Outward shift of the neighbours and maximum shift of a host atom in point defects in crystals that contain antimony

Below are 12 point defects in crystals that contain antimony. For each, the outward shift of the neighbours and maximum shift of a host atom are given. The values come from PBEsol calculations in VASP.

| crystal | crystal structure | defect | mean outward shift of neighbours (Å) | max. shift of a host atom (Å) |
|---|---|---|---|---|
| Al4SbAs2P | Pmm2 | Sb-on-P antisite, cell of 32 atoms | 0.208 | 0.2 |
| Ga5SbAs2P2 | R3m | As-on-Ga antisite (next to 4 P), cell of 30 atoms | 0.111 | 0.2 |
| YSb | rock salt | Sb vacancy, cell of 31 atoms | 0.033 | 0.0 |
| KHgSb | P6_3/mmc | Hg-on-Sb antisite, cell of 24 atoms | 0.021 | 0.1 |
| InAlSb2 | P3m1 | In-on-Sb antisite (next to 1 Al and 3 In), cell of 36 atoms | −0.031 | 0.2 |
| In4SbAs3 | P-43m | As-on-In antisite, cell of 32 atoms | −0.039 | 0.2 |
| ScInSb2Te6 | – | Te vacancy (site 6 of 6), sheet, cell of 19 atoms | −0.085 | 0.2 |
| Al3In3Sb4As2 | P3m1 | Al-on-In antisite (site 1 of 3), cell of 48 atoms | −0.122 | 0.1 |
| Al2InSb3 | P3m1 | Al vacancy (site 2 of 2), cell of 23 atoms | −0.284 | 0.4 |
| Al5Sb3As2 | I-4m2 | As vacancy, cell of 29 atoms | −0.352 | 0.5 |
| In3SbAsP | P3m1 | As vacancy, cell of 23 atoms | −0.381 | 1.3 |
| Al2Ga4InSb7 | R3m | Sb vacancy (site 7 of 7), cell of 41 atoms | −0.495 | 0.9 |

The outward shift of the neighbours ranges from −0.495 Å for the Sb vacancy in Al2Ga4InSb7 to 0.208 Å for the Sb-on-P antisite in Al4SbAs2P. As a rule, the maximum shift of a host atom is smaller where the outward shift of the neighbours is larger. The rule is not strict. Not every pair fits. For the Sb-on-P antisite in Al4SbAs2P the outward shift of the neighbours is 0.208 Å and the maximum shift of a host atom is 0.2 Å. For the Al-on-In antisite in Al3In3Sb4As2 they are −0.122 Å and 0.1 Å. The maximum shift of a host atom of the Sb-on-P antisite in Al4SbAs2P is larger, although its outward shift of the neighbours is larger. Of the crystals listed, 7 contain indium. Mean outward shift of the neighbours: −0.205 Å. Mean for the remainder: 0.004 Å.